Results for crystals that contain zirconium: effective electron mass and band gap

Values of effective electron mass and band gap for 6 crystals that contain zirconium are given below. They were calculated with VASP at the PW91 level. All structures had first been relaxed using r2SCAN. The atomic mass column is taken from the formula. It was not calculated.

```
crystal	electron mass (mₑ)	mean atomic mass (u)	band gap (eV)
SrCaZr2O6 (P4/mmm)	0.51	40.6	3.340
LaY3Zr4O14 (R-3m)	0.76	45.2	3.166
LaYZr2O7 (Imma)	0.80	47.5	3.431
La3YZr4O14 (R-3m)	0.88	49.8	3.725
La2Zr2O7 (Fd-3m)	1.10	52.0	4.016
ZrHf2O6 (P-3m1)	1.03	60.5	3.542
```

- The effective electron mass ranges from 0.51 mₑ for SrCaZr2O6 to 1.10 mₑ for La2Zr2O7.
- Where the mean atomic mass is higher, the effective electron mass is mostly larger too.
- ZrHf2O6 and La2Zr2O7 go against this tendency. ZrHf2O6 has the higher mean atomic mass of the two (60.5 u against 52.0 u). Yet its effective electron mass is smaller: 1.03 mₑ against 1.10 mₑ.